## Calculated volume per atom, density and formation energy for crystals that contain tin

This table holds calculated volume per atom, density and formation energy for 10 crystals that contain tin. The method was PBEsol, and the program GPAW 26.7.0. The mean atomic mass requires no calculation of the kind described here. It is fixed by the formula.

```
crystal              volume per atom (Å³)  density (g/cm³)  formation energy (eV/atom)  mean atomic mass (u)
Sn3C5 (P-43m)                      12.757            6.772                        1.13                  52.0
Ge12SnC3 (Pm)                      18.970            5.615                        0.44                  64.1
CuSn3 (Cu3Au type)                 22.559            7.723                        0.20                 104.9
Si4GeSn3 (Cmm2)                    25.287            4.442                        0.12                  67.6
Ge7Sn (P3m1)                       24.317            5.353                        0.04                  78.4
Li2AgSn2 (I4_1/amd)                20.520            5.813                       −0.35                  71.8
Sn4TeSeS2 (Cmmm)                   26.130            5.922                       −0.37                  93.2
Li2WSnSe6 (R3)                     24.092            5.447                       −0.50                  79.0
MgSnS2 (P4/mmm)                    20.838            4.127                       −0.88                  51.8
Sr2HfSnO6 (P4/mcc)                 13.390            7.049                       −2.88                  56.8
```

A plot of the density against the formation energy for these crystals would show no clear trend. The formation energy ranges from −2.88 eV/atom for Sr2HfSnO6 to 1.13 eV/atom for Sn3C5.